This table holds calculated minimum optical phonon frequency, bulk modulus and elastic constant C13 for 9 crystals of space group P4/mmm that contain fluorine, obtained with PET-MAD-S 1.6 in UPET. The mean atomic mass came from the formula, not from the calculations.

| crystal | min. optical phonon at Γ (cm⁻¹) | bulk modulus (GPa) | C13 (GPa) | mean atomic mass (u) |
|---|---|---|---|---|
| CsAgF2 | -181.55 | 38.74 | 22.56 | 69.69 |
| CsAgClF | -147.90 | 21.52 | 10.46 | 73.81 |
| BaAlS2F | -128.28 | 82.42 | 53.50 | 49.49 |
| RbNaMg2F6 | -50.59 | 78.74 | 41.29 | 27.11 |
| RbBr2F | 58.73 | 20.70 | 8.19 | 66.07 |
| Ca3PbF8 | 63.71 | 81.14 | 50.16 | 39.95 |
| InH2F | 79.96 | 64.29 | 8.84 | 33.96 |
| SrAlS2F | 107.03 | 88.50 | 38.66 | 39.54 |
| SrCdF4 | 114.08 | 90.10 | 59.16 | 46.00 |

On the whole, the elastic constant C13 rose with the bulk modulus, though not in every case. A counterexample was SrAlS2F compared with Ca3PbF8. Its bulk modulus of 88.50 GPa exceeded the 81.14 GPa of Ca3PbF8, but its elastic constant C13 of 38.66 GPa was lower than the 50.16 GPa of Ca3PbF8. The lowest bulk modulus in the table belonged to RbBr2F (20.70 GPa), the highest to SrCdF4 (90.10 GPa).

The phonon frequencies were tabulated with imaginary values given as negative numbers, so a negative entry marked the structure as not stable in this form.